## Crystals that contain aluminium: net spin moments per atom

Let's look at 16 crystals that contain aluminium. We use VASP 6.6.1 with r2SCAN+rVV10 to calculate their net spin moments per atom, and the table sums them up. The geometry comes from another method: we relax each crystal structure with PBEsol before computing anything else. Unlike the other columns, the mean atomic mass follows from the formula rather than from the calculations.

```
crystal      structure  net moment per atom (μB)  mean atomic mass (u)
AlFe3O6             R3                     0.500                  29.1
PrAlO3            R-3c                     0.400                  43.2
NdAlO3            R-3c                     0.600                  43.8
La3TiAl2O9        Cmmm                     0.064                  44.2
Al4FeHgS8        F-43m                     0.286                  44.3
MnAlFe2        Heusler                     1.603                  48.4
AlFe3       Cu3Au type                     1.785                  48.6
CeAl4           I4/mmm                     0.182                  49.6
AlNi3       Cu3Au type                     0.219                  50.8
AlCo2Ni           Pmmm                     0.904                  50.9
EuAl4           I4/mmm                     1.407                  52.0
EuAl2Si2         P-3m1                     1.379                  52.4
Al4CoNiRh2      P4/mmm                     0.050                  53.9
AlCoRu            Cmcm                     0.840                  62.3
Al4FeHgSe8       F-43m                     0.286                  71.2
AlFe4Pd2Bi         R3m                     1.393                  84.0
```

Knowing the net spin moment per atom of a crystal here tells us little about its mean atomic mass. AlFe3 has the largest net spin moment per atom in the table, 1.785 μB, and Al4CoNiRh2 has the smallest, 0.050 μB.